Ionisation energy, mean nearest-neighbour distance, electron affinity and band gap of films that contain magnesium, as calculated

The table below lists 16 films that contain magnesium with their ionisation energy, mean nearest-neighbour distance, electron affinity and band gap. All of these values come from PBE calculations run in the unnamed plane-wave code.

```
crystal             crystal structure                     film  ionisation energy (eV)  mean nearest-neighbour distance (Å)  electron affinity (eV)  band gap (eV)
Mg2As2O7(110)                    C2/m                   15.5 Å                    7.58                               1.7640                    4.32          3.262
MgGeO3(001)                      C2/m                   17.2 Å                    6.26                               1.8130                    4.83          1.432
MgZn2O3(010)                        –  15 Å, Zn at the surface                    6.09                               1.9591                    4.50          1.585
Mg6Te2SeS3(10-10)                P31m                   19.2 Å                    5.87                               2.5108                    3.51          2.359
MgZnO2(11-20)                    P3m1                    6.6 Å                    5.77                               1.9239                    3.56          2.213
MgTe(10-10)                 NiAs type                   11.0 Å                    5.67                               2.9429                    4.26          1.403
MgZn3CdGeO6(10-10)                  –  10 Å, Ge at the surface                    5.63                               1.9769                    4.22          1.417
SrMgO2(001)                      Pnma                   11.4 Å                    5.51                               2.1012                    2.83          2.687
Mg2Zn8S5O5(11-20)                   –    8 Å, O at the surface                    5.50                               2.0440                    3.77          1.729
MgGeP2(010)                    Pna2_1                   12.2 Å                    5.48                               2.3639                    4.07          1.409
MgSiP2(110)                     I-42d                   16.2 Å                    5.44                               2.3134                    4.27          1.172
MgCd3HgTe5(100)                  Imm2                    9.4 Å                    5.28                               2.8031                    4.08          1.205
MgS2(11-20)                      R-3m                   10.0 Å                    5.03                               2.2507                    4.01          1.019
MgO(110)                    rock salt                   10.5 Å                    4.65                               2.0662                    2.60          2.049
MgCoO2(100)                    Pmn2_1                    4.9 Å                    3.94                               1.8969                    3.59          0.352
Mg4SiGe(101)                   P4/mmm                    7.2 Å                    3.41                               2.7191                    2.79          0.623
```

Roughly speaking, the crystals that have the larger band gap are also the ones with the higher ionisation energy, though there are exceptions. SrMgO2(001) and MgGeO3(001) go against the trend. SrMgO2(001) has the larger band gap of the two (2.687 eV versus 1.432 eV), but its ionisation energy of 5.51 eV is lower than the 6.26 eV we get for MgGeO3(001).

The same thing happens with MgO(110) and MgTe(10-10). MgO(110) has a larger band gap than MgTe(10-10) (2.049 eV versus 1.403 eV), and still its ionisation energy is lower, 4.65 eV compared with 5.67 eV. The band gap spans from 0.352 eV for MgCoO2(100) up to 3.262 eV for Mg2As2O7(110).